Computed Fermi velocity and density of states at the Fermi level: crystals of three elements

In the table, 11 crystals of three elements are given with their Fermi velocity and density of states at the Fermi level, which were obtained from PBE calculations in CP2K 2026.2.

| crystal | structure | mean Fermi velocity (×10⁵ m/s) | DOS at the Fermi level (states/eV per atom) |
|---|---|---|---|
| CuAgPd2 | C2/m | 5.74 | 0.52 |
| ScNbC2 | R-3m | 5.57 | 0.16 |
| LuNbC2 | R-3m | 5.17 | 0.17 |
| YNbC2 | R-3m | 5.08 | 0.17 |
| GeSn2C | R3m | 4.41 | 0.16 |
| V2CO | R-3m | 4.00 | 0.54 |
| Ta2GeC | P3m1 | 3.85 | 0.49 |
| NiIrSi | half-Heusler | 3.47 | 0.87 |
| HfNbNi2 | P4/mmm | 3.31 | 1.11 |
| HfFeSe | half-Heusler | 2.11 | 0.15 |
| ZrSiGe2 | P3m1 | 2.01 | 0.28 |

The density of states at the Fermi level cannot be told from the Fermi velocity here, since no clear relation between the two is found.